This table lists the change in volume per atom and distance to the site's neighbours of 21 point defects in crystals that contain antimony. We calculate all values with PET-OMAD-S in UPET.

| crystal | crystal structure | defect | change in volume (%) | mean distance to neighbours (Å) |
|---|---|---|---|---|
| BiSbTe3 | Immm | 8.33% As | −1.539 | 3.0526 |
| Ag3Sb | Pmm2 | 4.17% Zn, −0.5% biaxial strain in the (001) plane | 0.176 | 3.0070 |
| Zr5Sb4 | P6_3/mcm | 5% Hf | −0.089 | 2.9707 |
| Ti2SbP | P6_3/mmc | 25% Cd | 0.378 | 2.9387 |
| Ta3Sb | Pm-3n | Ge-doped, cell of 32 atoms | −0.836 | 2.8776 |
| AuSb2 | Pa-3 | 6.25% Bi | 0.675 | 2.8770 |
| Pt7Sb | Fm-3m | 25% In | −0.447 | 2.8002 |
| In6SbAsP4 | Cm | 25% Se | 3.907 | 2.7550 |
| ZnSb | Pbca | 6.25% Ga | 0.486 | 2.7478 |
| Cu2Sb | P4/nmm | 25% Sn | −0.766 | 2.7361 |
| Al3SbAs2 | Imm2 | Te-doped, cell of 30 atoms | −0.101 | 2.7130 |
| GaInSbP | P3m1 | Cd-doped, cell of 36 atoms | −0.976 | 2.6663 |
| Ga6Sb2As3P | Pmm2 | 8.33% Sn | 2.267 | 2.6638 |
| AlSb | wurtzite | Sn-doped, +2.25% biaxial strain in the (0001) plane, cell of 36 atoms | 0.155 | 2.6443 |
| GaSb | zinc blende | 12.5% Se | −1.167 | 2.6362 |
| RhSbS | P2_13 | 25% Cl | 2.029 | 2.5575 |
| Ga3Sb2As | P3m1 | Ge-doped, +3% biaxial strain in the (0001) plane, cell of 24 atoms | −0.953 | 2.4640 |
| AlGa3Sb2As2 | P-4m2 | 16.7% Zn | −0.504 | 2.4617 |
| Al2SbAs | P-4m2 | Si-doped, cell of 32 atoms | 0.171 | 2.4451 |
| Cu3SbS4 | I-42m | Sn-doped, cell of 32 atoms | −0.315 | 2.4409 |
| Cu3SbSe4 | Pmn2_1 | P-doped, cell of 32 atoms | −1.113 | 2.2854 |

BiSbTe3 with 8.33% As has the largest distance to the site's neighbours in the table, at 3.0526 Å, and P-doped Cu3SbSe4 has the smallest, at 2.2854 Å. The change in volume per atom and the distance to the site's neighbours show no clear relation in this table. The 3 crystals that contain copper have a mean distance to the site's neighbours of 2.4875 Å. The others average 2.7377 Å.